# Crystals of space group P-6m2: net spin moment per atom and density of states near the Fermi level

Below are the net spin moment per atom and density of states near the Fermi level of 10 crystals of space group P-6m2. All values come from calculations with revPBE in SIESTA. Before these calculations, all structures were relaxed with PBE.

| crystal | net moment per atom (μB) | DOS within 0.2 eV of the Fermi level (states/eV per atom) |
|---|---|---|
| Ni5Pd | 0.61 | 2.07 |
| FeNi9 | 0.87 | 1.71 |
| FePt9 | 0.38 | 1.51 |
| Fe5Pd | 2.19 | 1.21 |
| Fe2TeSe | 0.00 | 1.21 |
| Co2Ru4WMo | 0.40 | 1.12 |
| Co5Pd | 1.46 | 0.94 |
| FeCo9 | 1.70 | 0.91 |
| Sc2Co2N3Cl3 | 0.41 | 0.79 |
| Sc2Mn2N3Cl3 | 0.69 | 0.17 |

In this table, the density of states near the Fermi level and the net spin moment per atom show no clear relation.